This table collects calculated elastic constant C33, elastic constant C44 and mean nearest-neighbour distance for 6 crystals of space group P-31m that contain nitrogen. All values come from PET-OMat-S calculations carried out in UPET 0.3.1.

| crystal | C33 (GPa) | C44 (GPa) | mean nearest-neighbour distance (Å) |
|---|---|---|---|
| Nb6C5N | 521.97 | 97.44 | 2.244 |
| ZrW5N6 | 778.36 | 272.59 | 2.204 |
| TiW5N6 | 805.27 | 289.42 | 2.186 |
| Nb6CN2 | 359.56 | 115.15 | 2.185 |
| Ta6CN2 | 434.66 | 139.74 | 2.169 |
| Ti2N | 346.62 | 96.75 | 2.093 |

In this table the largest mean nearest-neighbour distance belongs to Nb6C5N (2.244 Å) and the smallest to Ti2N (2.093 Å). On the whole, the elastic constant C33 is higher where the mean nearest-neighbour distance is larger. Compared with TiW5N6, Nb6C5N has the larger mean nearest-neighbour distance (2.244 Å against 2.186 Å) and yet the lower elastic constant C33 (521.97 GPa against 805.27 GPa). Close agreement in mean nearest-neighbour distance between TiW5N6 and Nb6CN2 (2.186 Å against 2.185 Å) is not matched in elastic constant C33, where the values are 805.27 GPa and 359.56 GPa.